This table holds density, net spin moment per atom and formation energy for 14 crystals that contain nickel, each obtained from LDA calculations run in VASP.

```
crystal              density (g/cm³)  net moment per atom (μB)  formation energy (eV/atom)
Fe3Ni3Au2 (P2/m)               12.59                     1.185                       0.164
Ni3Au (Cu3Au type)             13.20                     0.383                       0.083
FeCoNi2 (C2/m)                  9.47                     1.248                       0.011
MnNi2Sb (Heusler)               9.50                     0.918                      -0.033
Fe3CoNi8 (P2/m)                 9.41                     1.183                      -0.052
CaHfCo5Ni5 (Cmm2)               9.15                     0.611                      -0.076
TiInNi (Amm2)                   7.84                     0.118                      -0.157
TiNiSn (Amm2)                   7.91                     0.066                      -0.222
FeCoNi2B4 (Pmm2)                7.57                     0.088                      -0.415
Lu2Fe3NiB4C2 (C222)             8.80                     0.299                      -0.455
AlNi3 (Cu3Au type)              7.97                     0.132                      -0.473
ZnCdNi4O8 (F-43m)               6.46                     0.245                      -1.204
CaCdNi4O8 (F-43m)               5.79                     0.258                      -1.409
La2TiNiO6 (Fm-3m)               7.06                     0.200                      -3.178
```

The net spin moment per atom is largest for FeCoNi2 at 1.248 μB and smallest for TiNiSn at 0.066 μB. A higher density tends to go with a larger net spin moment per atom in this set. TiNiSn and CaCdNi4O8 go against this: TiNiSn has the higher density (7.91 g/cm³ against 5.79 g/cm³), yet its net spin moment per atom is smaller, 0.066 μB against 0.258 μB. 5 entries contain iron. Their net spin moment per atom averages 0.801 μB, compared with 0.326 μB for the others.